**Crystals that contain sulfur: formation energy and band gap**

Values: formation energy and band gap of 8 crystals that contain sulfur, obtained from PBE calculations run in CP2K. No calculation is needed for the mean atomic mass: the formula gives it.

| crystal | structure | formation energy (eV/atom) | mean atomic mass (u) | band gap (eV) |
|---|---|---|---|---|
| ScSnSbS4 | I-4m2 | -0.74 | 59 | 0.000 |
| ZnPbTeS | Pmmn | -0.33 | 108 | 0.000 |
| Pb6Te2SeS3 | C2/m | -0.54 | 139 | 0.386 |
| Au2SnS3 | Cc | -0.16 | 101 | 1.001 |
| ScAl3Ga4S12 | R3 | -0.86 | 39 | 1.246 |
| Ba3Y2S6 | I4/mmm | -2.12 | 71 | 1.678 |
| Cs2LaLuS4 | C2/m | -1.85 | 88 | 2.250 |
| CdSO4 | Cmcm | -1.27 | 35 | 2.684 |

The formation energy mostly falls as the band gap rises: a larger band gap tends to come with a lower formation energy. The trend fails for Au2SnS3 against ScSnSbS4. With the larger band gap (1.001 eV against 0.000 eV), Au2SnS3 has the higher formation energy (-0.16 eV/atom against -0.74 eV/atom).